Results for crystals that contain barium: elastic constant C12 and Young's modulus

Calculations with PET-OMat-S in UPET were carried out for 18 crystals that contain barium, and the resulting elastic constant C12 and Young's modulus are collected below.

| crystal | C12 (GPa) | Young's modulus (GPa) |
|---|---|---|
| CsBa2PCl2 (P-6m2) | 19.1 | 28.00 |
| BaNa2BrN (P4/mmm) | 19.6 | 47.13 |
| BaAl3Cu (I4mm) | 19.6 | 78.19 |
| Ba2Pd4As3P (P4mm) | 23.8 | 67.47 |
| BaCa2S3 (P-3m1) | 28.7 | 78.60 |
| BaGa4Au3 (P4/mmm) | 37.3 | 48.81 |
| Ba2CuMoSe6 (I4/m) | 37.5 | 42.44 |
| Ba3Pb2O7 (I4/mmm) | 42.8 | 133.02 |
| BaSrSi4 (P-3m1) | 44.0 | 87.56 |
| BaFe2AsP (I4mm) | 46.0 | 111.89 |
| BaCaMn2O6 (Fm-3m) | 71.2 | 199.87 |
| Ba2HfMnO6 (P4/mmm) | 78.8 | 226.83 |
| KBaTi2O6 (Fm-3m) | 83.8 | 228.62 |
| BaTaO3 (cubic perovskite) | 95.7 | 215.30 |
| Ba2ZnTeO6 (Fm-3m) | 97.2 | 128.11 |
| BaTiO3 (cubic perovskite) | 102.4 | 256.41 |
| BaHfTi2O6 (R3) | 111.6 | 141.43 |
| BaHfTi2O6 (P4/mmm) | 139.9 | 79.41 |

On the whole, the Young's modulus is higher where the elastic constant C12 is higher, although the tendency is not strict. An exception is seen for BaHfTi2O6 (P4/mmm) and BaCaMn2O6: BaHfTi2O6 (P4/mmm) has the higher elastic constant C12 of the two (139.9 GPa against 71.2 GPa), yet its Young's modulus is lower (79.41 GPa against 199.87 GPa).

A further exception is found for Ba2CuMoSe6 and BaAl3Cu: Ba2CuMoSe6 has the higher elastic constant C12 (37.5 GPa against 19.6 GPa), yet its Young's modulus is lower (42.44 GPa against 78.19 GPa). Averaged over the 4 crystals that contain titanium, the elastic constant C12 is 109.4 GPa. For the remaining crystals the average is 47.2 GPa. The highest elastic constant C12 in the table is found for BaHfTi2O6 (P4/mmm) (139.9 GPa), the lowest for CsBa2PCl2 (19.1 GPa).